## Density and volume per atom in a set of crystals of two elements

This table covers 14 crystals of two elements. For each crystal it gives the density and volume per atom. The values come from calculations with SOGGA11, run in VASP.

```
crystal             density (g/cm³)  volume per atom (Å³)
BP (wurtzite)                  3.02                  11.5
SiGe (zinc blende)             3.94                  21.2
Si2Sn (I4_1/amd)               3.96                  24.5
Ti2N (I4_1/amd)                4.71                  12.9
GeSn (zinc blende)             5.53                  28.7
TeO3 (Pnma)                    5.78                  12.6
GaN (wurtzite)                 6.10                  11.4
AlAg2 (I4/mmm)                 7.75                  17.3
NbAs (I4_1md)                  7.85                  17.8
Hf3As4 (C2/m)                  8.62                  23.0
Pd2B (I4/mcm)                 10.21                  12.1
FePb (P6/mmm)                 10.63                  20.5
Hf3N4 (C2/m)                  10.65                  13.2
Co3Pt2 (P-3m1)                14.18                  13.3
```

No crystal in the table has a volume per atom above that of GeSn, which is 28.7 Å³. None has a volume per atom below that of GaN, which is 11.4 Å³. Sorting these crystals by volume per atom gives no clear pattern in the density. Density is the mean atomic mass divided by the volume per atom. With mass in u and volume in Å³, multiply by 1.6605 to get g/cm³. The mean volume per atom is 12.5 Å³ for the 3 crystals that contain nitrogen. It is 18.4 Å³ for all other crystals.